Results for niobium vacancies: defect formation energy and density of states near the Fermi level

The values in the table come from LDA calculations in GPAW and give the defect formation energy and density of states near the Fermi level of 9 niobium vacancies.

```json
[
  {"crystal": "TaNbN2", "crystal structure": "P-6m2", "defect": "Nb vacancy, cell of 35 atoms", "defect formation energy (eV)": 4.1, "DOS within 0.4 eV of the Fermi level (states/eV per atom)": 0.21},
  {"crystal": "HfNbCN", "crystal structure": "R3m", "defect": "Nb vacancy, cell of 27 atoms", "defect formation energy (eV)": 4.0, "DOS within 0.4 eV of the Fermi level (states/eV per atom)": 0.25},
  {"crystal": "Ta2NbC3", "crystal structure": "P-3m1", "defect": "Nb vacancy, cell of 23 atoms", "defect formation energy (eV)": 5.0, "DOS within 0.4 eV of the Fermi level (states/eV per atom)": 0.28},
  {"crystal": "NbSiC2", "crystal structure": "P6_3mc", "defect": "Nb vacancy, cell of 31 atoms", "defect formation energy (eV)": 3.9, "DOS within 0.4 eV of the Fermi level (states/eV per atom)": 0.28},
  {"crystal": "NbReB4", "crystal structure": "P-6m2", "defect": "Nb vacancy, cell of 47 atoms", "defect formation energy (eV)": 5.0, "DOS within 0.4 eV of the Fermi level (states/eV per atom)": 0.32},
  {"crystal": "NbAlRu2", "crystal structure": "Heusler", "defect": "Nb vacancy, cell of 31 atoms", "defect formation energy (eV)": 4.6, "DOS within 0.4 eV of the Fermi level (states/eV per atom)": 0.43},
  {"crystal": "NbSi2", "crystal structure": "I4/mmm", "defect": "Nb vacancy, cell of 26 atoms", "defect formation energy (eV)": 3.1, "DOS within 0.4 eV of the Fermi level (states/eV per atom)": 0.45},
  {"crystal": "TaNbC", "crystal structure": "P2/m", "defect": "Nb vacancy, cell of 23 atoms", "defect formation energy (eV)": 5.3, "DOS within 0.4 eV of the Fermi level (states/eV per atom)": 0.51},
  {"crystal": "Hf3Nb2Ga3", "crystal structure": "P6_3/mcm", "defect": "Nb vacancy, cell of 31 atoms", "defect formation energy (eV)": 3.3, "DOS within 0.4 eV of the Fermi level (states/eV per atom)": 0.68}
]
```

In this table, the density of states near the Fermi level does not follow the defect formation energy in any clear way. For the crystals that contain tantalum, 3 in number, the mean defect formation energy is 4.8 eV, while the remaining crystals average 4.0 eV. Defect energies refer to neutral defects, with atoms exchanged with the pure elements.